Films with (11-20) faces and their electron affinity, minimum direct gap and ionisation energy

HSEsol calculations performed in VASP provide the electron affinity, minimum direct gap and ionisation energy of the 10 films with (11-20) faces collected here. The calculations were performed on structures relaxed beforehand with PBEsol.

| crystal | crystal structure | film | electron affinity (eV) | minimum direct gap (eV) | ionisation energy (eV) |
|---|---|---|---|---|---|
| Y6Sc3Al3S4O14(11-20) | – | 8 Å, S at the surface | 3.5 | 4.452 | 8.0 |
| KNaI2(11-20) | R-3m | 9.4 Å | 1.9 | 4.399 | 6.3 |
| Zn2TeSe(11-20) | P3m1 | 6.2 Å | 3.3 | 3.033 | 6.2 |
| MgZnNF(11-20) | P-6m2 | 7.0 Å | 2.9 | 2.672 | 5.4 |
| CdO(11-20) | wurtzite | 3.6 Å | 4.5 | 2.597 | 7.0 |
| ZnCdHgTe3(11-20) | P3m1 | 4.5 Å | 3.2 | 2.539 | 5.8 |
| GaInBP3(11-20) | P3m1 | 3.7 Å | 3.6 | 2.361 | 6.0 |
| GaCuO2(11-20) | P6_3/mmc | 5.9 Å | 3.6 | 2.230 | 5.9 |
| Al4SbAs2P(11-20) | R3m | 8.1 Å | 4.1 | 1.837 | 5.6 |
| Ga3SbAs2(11-20) | P3m1 | 6.2 Å | 4.7 | 0.962 | 5.3 |

- Ga3SbAs2(11-20) and KNaI2(11-20) mark the two ends of the electron affinity range, at 4.7 eV and 1.9 eV respectively.
- A larger minimum direct gap is, for most entries, accompanied by a smaller electron affinity.
- One exception concerns Y6Sc3Al3S4O14(11-20) and MgZnNF(11-20). The minimum direct gap is larger for Y6Sc3Al3S4O14(11-20) (4.452 eV) than for MgZnNF(11-20) (2.672 eV), whereas the electron affinity is larger for Y6Sc3Al3S4O14(11-20) (3.5 eV) than for MgZnNF(11-20) (2.9 eV).
- For Y6Sc3Al3S4O14(11-20) and KNaI2(11-20), the minimum direct gap is almost the same (4.452 eV versus 4.399 eV), whereas the electron affinity differs clearly (3.5 eV versus 1.9 eV).